Calculated interlayer binding energy, layer spacing and band gap of sheets that contain cadmium

For 6 sheets that contain cadmium, the table shows the interlayer binding energy, layer spacing and band gap. These were obtained from PBE+D3(BJ) calculations in VASP 6.6.1.

| crystal | form | binding energy of the two layers (J/m²) | layer spacing (Å) | band gap (eV) |
|---|---|---|---|---|
| Sc2CdSe4 | turned 180°, Se over Sc | 0.30 | 12.96 | 1.081 |
| CdCl2 | turned 180°, Cl over Cl | 0.12 | 6.55 | 3.802 |
| CdI2 | parallel, I over Cd | 0.21 | 6.88 | 2.215 |
| CdF2 | parallel, F over a deeper F | 0.20 | 4.30 | 3.466 |
| Cd2AsBr | turned 180°, Cd over Cd | 0.19 | 7.50 | 0.000 |
| Cd2PCl | turned 180°, Cd over Cl | 0.27 | 6.93 | 0.000 |

The table shows an inverse link. A larger layer spacing mostly comes with a smaller band gap. Compare Sc2CdSe4 with Cd2PCl. The layer spacing is larger for Sc2CdSe4 (12.96 Å) than for Cd2PCl (6.93 Å). Still, the band gap of Sc2CdSe4 is larger, at 1.081 eV against 0.000 eV. CdI2 and Cd2PCl have nearly the same layer spacing, 6.88 Å and 6.93 Å. Their band gap differs clearly, 2.215 eV against 0.000 eV.